Table of mean nearest-neighbour distance, electron affinity, surface energy and ionisation energy for films that contain silicon

Here I have collected mean nearest-neighbour distance, electron affinity, surface energy and ionisation energy for 16 films that contain silicon. All values were calculated with PBEsol, using VASP 6.6.1.

```
crystal          crystal structure    film  mean nearest-neighbour distance (Å)  electron affinity (eV)  surface energy (J/m²)  ionisation energy (eV)
SiGeO4(010)                     Pc   7.1 Å                                1.628                    4.95                    1.5                    7.96
HfSiO4(110)               I4_1/amd   7.0 Å                                1.722                    3.61                    1.4                    7.88
In2Si2O7(110)                 C2/m  10.4 Å                                1.727                    5.01                    0.9                    7.32
SnSiO4(100)                 Pmn2_1   4.4 Å                                1.738                    6.82                    1.8                    6.88
ZnSiN2(11-20)                  R3m   9.2 Å                                1.761                    4.27                    1.2                    5.45
SiN2(110)                     Pa-3   7.9 Å                                1.583                    5.07                    4.7                    5.40
MoSi3C4(11-20)                P3m1   4.6 Å                                1.836                    4.99                    2.5                    5.16
SiC(100)                      Ama2   8.6 Å                                1.725                    5.02                    0.5                    5.04
SnGeSiC(11-20)                 R3m   3.7 Å                                2.004                    4.12                    0.9                    4.95
TiSiC2(10-10)               P6_3mc  11.2 Å                                1.898                    4.40                    2.1                    4.92
CdSiCS(11-20)                 P3m1   8.3 Å                                2.032                    4.04                    0.5                    4.67
NaSi2N3(110)                Cmc2_1   9.5 Å                                1.808                    1.40                    1.5                    4.50
HfSiC2(11-20)               P6_3mc   8.4 Å                                1.908                    3.14                    1.7                    3.68
SrAl2Si2(11-20)              P-3m1  10.4 Å                                2.608                    3.53                    0.9                    3.60
CaMgSi(010)                   Pnma   8.8 Å                                2.762                    3.04                    1.1                    3.34
Sr2Si(110)                    Pnma   8.6 Å                                3.077                    2.50                    0.6                    2.52
```

The electron affinity is largest for SnSiO4(100), with 6.82 eV, and smallest for NaSi2N3(110), with 1.40 eV. Broadly, a larger electron affinity comes with a higher ionisation energy in this table, although the pattern is not strict. Compare SiC(100) and HfSiO4(110): electron affinity 5.02 eV and 3.61 eV, ionisation energy 5.04 eV and 7.88 eV. Here the crystal with the larger electron affinity has the lower ionisation energy, against the trend. With electron affinities of 4.95 eV and 5.02 eV, SiGeO4(010) and SiC(100) are close in electron affinity, yet the ionisation energy is 7.96 eV for SiGeO4(010) and 5.04 eV for SiC(100).